Computed band gap and effective hole mass of crystals of three elements

We run CP2K 2026.2 with LDA on 6 crystals of three elements and report their calculated band gap and effective hole mass in the table. The structures come from a prior relaxation with PBEsol. Unlike the other columns, the mean atomic mass depends only on the formula.

```
crystal           band gap (eV)  mean atomic mass (u)  hole mass (mₑ)
MnCd2Te3 (Cm)              1.12                 110.4            0.28
Al2InN3 (Cmc2_1)           2.34                  35.1            0.57
Y3InN4 (I4/mmm)            0.75                  54.7            0.32
InBN2 (P-4m2)              0.89                  38.4            0.32
Ti3N2O3 (Cmc2_1)           1.71                  27.5            1.39
ZnSiN2 (P3m1)              1.04                  30.4            0.74
```

At 1.39 mₑ, the effective hole mass of Ti3N2O3 exceeds that of every other crystal here, and at 0.28 mₑ, the effective hole mass of MnCd2Te3 falls below all the rest. A higher mean atomic mass tends to go with a smaller effective hole mass in this set. Averaged over the 3 crystals that contain indium, the effective hole mass comes to 0.40 mₑ, against 0.80 mₑ for the rest.